We report here the surface energy and mean nearest-neighbour distance of 8 films with (0001) faces, as calculated at the SevenNet-l3i5 level in SevenNet.

```
crystal        crystal structure    film  surface energy (J/m²)  mean nearest-neighbour distance (Å)
Al2O3(0001)                 R-3c   4.3 Å                    1.6                                 1.75
MgTiO3(0001)                 R-3  13.9 Å                    1.0                                 1.91
Li2MnO2(0001)              P-3m1   5.2 Å                    0.5                                 2.04
Ti3Se4(0001)              P6_3/m   5.3 Å                    0.7                                 2.48
Ni(0001)                    R-3m  12.0 Å                    1.9                                 2.48
Mg3Au(0001)             P6_3/mmc  17.0 Å                    0.6                                 2.77
Te(0001)                  P3_121  10.0 Å                    0.2                                 2.85
Na3Bi(0001)             P6_3/mmc   9.6 Å                    0.2                                 3.16
```

The surface energy broadly decreases as the mean nearest-neighbour distance increases across the table. The comparison of Ni(0001) with MgTiO3(0001) runs counter to this trend. Although Ni(0001) has the larger mean nearest-neighbour distance of the two (2.48 Å against 1.91 Å), its surface energy is higher (1.9 J/m² against 1.0 J/m²).